Calculated band gap, ionisation energy and electron affinity of films that contain zinc

For each of 8 films that contain zinc, the table records the band gap, ionisation energy and electron affinity as calculated with PBEsol in GPAW.

<table>
<tr><th>crystal</th><th>crystal structure</th><th>film</th><th>band gap (eV)</th><th>ionisation energy (eV)</th><th>electron affinity (eV)</th></tr>
<tr><td>ZnSb2O6(100)</td><td>P4_2/mnm</td><td>7.0 Å</td><td>1.6</td><td>8.1</td><td>6.50</td></tr>
<tr><td>ZnWO4(001)</td><td>P2/c</td><td>9.9 Å</td><td>2.9</td><td>7.8</td><td>4.94</td></tr>
<tr><td>ZnHgSeS(11-20)</td><td>R3m</td><td>16.3 Å</td><td>0.8</td><td>5.6</td><td>4.83</td></tr>
<tr><td>ZnCdTeS(110)</td><td>–</td><td>9 Å, S at the surface</td><td>1.1</td><td>5.5</td><td>4.48</td></tr>
<tr><td>ZnHgS2(11-20)</td><td>–</td><td>8 Å, S at the surface</td><td>1.4</td><td>5.9</td><td>4.46</td></tr>
<tr><td>ZnSiSbAs(11-20)</td><td>R3m</td><td>4.1 Å</td><td>0.9</td><td>5.2</td><td>4.32</td></tr>
<tr><td>HfZnO3(11-20)</td><td>R3c</td><td>10.6 Å</td><td>2.9</td><td>6.8</td><td>3.87</td></tr>
<tr><td>ZnTe(10-10)</td><td>–</td><td>11 Å, Te at the surface</td><td>1.7</td><td>5.2</td><td>3.48</td></tr>
</table>

As a rule, though not without exceptions, the crystals whose electron affinity is larger also have the higher ionisation energy. Compared with HfZnO3(11-20), ZnCdTeS(110) has the larger electron affinity (4.48 eV against 3.87 eV) and yet the lower ionisation energy (5.5 eV against 6.8 eV). Averaged over the 3 crystals that contain oxygen, the ionisation energy is 7.6 eV. The remaining crystals average 5.5 eV.